Point defects in crystals that contain oxygen: calculated gap between filled and empty levels and distance to the site's neighbours

Using VASP 6.6.1 with PBE, I obtained gap between filled and empty levels and distance to the site's neighbours for 10 point defects in crystals that contain oxygen. These are listed in the table.

| crystal | crystal structure | defect | gap between filled and empty levels (eV) | mean distance to neighbours (Å) |
|---|---|---|---|---|
| SrZrO3 | cubic perovskite | 4.17% N | 0.000 | 2.086 |
| MgZnCdO3 | Cmc2_1 | 8.33% N | 0.000 | 2.079 |
| LiCuO | I4/mmm | Cd-doped, cell of 36 atoms | 0.000 | 2.725 |
| Li2ZnSnO4 | C2/m | 12.5% Mg | 0.000 | 2.163 |
| LaBi2BrO4 | P4/mmm | 12.5% Sn | 0.366 | 2.164 |
| CaMoO4 | I4_1/a | 12.5% N | 0.411 | 1.839 |
| NbVO5 | Cc | 5% N | 0.491 | 1.971 |
| BaTiO3 | R3m | 4.76% N | 0.729 | 1.993 |
| BaO | rock salt | Ca-doped, cell of 32 atoms | 2.107 | 2.608 |
| Mg2Al3GaO8 | C2/m | Zn-doped, cell of 28 atoms | 3.018 | 2.090 |

Within this set, the distance to the site's neighbours does not follow the gap between filled and empty levels in any recognizable manner.